Volume per atom and density of crystals of space group I-4m2 that contain antimony from calculation

Using MACE, we computed the volume per atom and density of 9 crystals of space group I-4m2 that contain antimony at the MACE-MPA-0+D3(BJ) level. The results are listed in the table. The column for the mean atomic mass contains values derived from the chemical formulae, not from the calculations.

```
crystal     volume per atom (Å³)  mean atomic mass (u)  density (g/cm³)
In5Sb2As3                  31.04                104.24            5.576
In5SbAs4                   29.91                 99.55            5.528
Ga3Sb2As                   26.69                 87.94            5.472
AlGa4Sb5                   28.74                 91.47            5.286
In5SbAs2P2                 28.64                 90.77            5.263
Al2In3Sb5                  32.22                100.72            5.191
Al2Ga3Sb5                  28.77                 87.19            5.033
Al3Sb2As                   26.62                 66.56            4.152
Al3Sb2P                    25.55                 59.24            3.850
```

A larger volume per atom is, for most of the crystals, accompanied by a higher mean atomic mass. Comparing Al2Ga3Sb5 and In5SbAs2P2 shows a deviation from this behaviour, since Al2Ga3Sb5 combines a larger volume per atom (28.77 Å³ against 28.64 Å³) with a mean atomic mass that is lower (87.19 u against 90.77 u). Among the crystals considered, Al2In3Sb5 has the largest volume per atom (32.22 Å³), whereas Al3Sb2P has the smallest volume per atom (25.55 Å³). Although the volume per atom is almost identical for Ga3Sb2As (26.69 Å³) and Al3Sb2As (26.62 Å³), the mean atomic mass differs markedly, at 87.94 u and 66.56 u, respectively. For the 4 crystals that contain indium, we obtain a mean volume per atom of 30.45 Å³, while the rest average 27.27 Å³.